# Results for crystals of space group Cmmm: band gaps

Listed below are the band gaps of 8 crystals of space group Cmmm, as calculated with PBEsol in Quantum ESPRESSO. The column with the mean atomic mass needs no calculation, since the formula alone determines it.

```
crystal	band gap (eV)	mean atomic mass (u)
CaZnO2	1.72	34.36
AgPF4	1.10	35.81
WMoO5	0.00	51.40
KAl2TlH8	1.27	25.46
NaCoF4	0.41	26.32
Hf2TiVN4	0.00	63.98
ZrHfTi4V2Si8	0.00	49.23
CoAg	0.00	83.40
```

On the whole, a higher mean atomic mass tends to come with a smaller band gap. This does not hold for CaZnO2 and KAl2TlH8. The mean atomic mass of CaZnO2 is higher (34.36 u against 25.46 u), but its band gap of 1.72 eV is larger than the 1.27 eV of KAl2TlH8.